**Calculated densities of states near the Fermi level of crystals that contain zirconium**

The table holds calculated densities of states near the Fermi level for 6 crystals that contain zirconium. The method was OFR2, and the program was VASP. Structure relaxation was done earlier, with r2SCAN. The mean atomic mass was worked out from the formula. It is not a result of the calculations.

| crystal | structure | mean atomic mass (u) | DOS within 0.2 eV of the Fermi level (states/eV per atom) |
|---|---|---|---|
| Zr2Ti2C3N | R-3m | 41 | 0.24 |
| BaSrZrNbO6 | F-43m | 51 | 0.22 |
| ZrCo2Si2 | I4/mmm | 53 | 0.49 |
| Zr2SiGe3 | C2 | 71 | 0.33 |
| Zr2WSi2 | P4/mbm | 84 | 0.33 |
| ZrAg5 | P4/mmm | 105 | 0.49 |

The mean atomic mass and the density of states near the Fermi level mostly rise together. A crystal with a higher mean atomic mass usually has a higher density of states near the Fermi level. Not every pair follows the trend. Take Zr2WSi2 and ZrCo2Si2, with a mean atomic mass of 84 u and 53 u. The density of states near the Fermi level values are 0.33 states/eV per atom and 0.49 states/eV per atom. So the density of states near the Fermi level of Zr2WSi2 is lower, against the trend.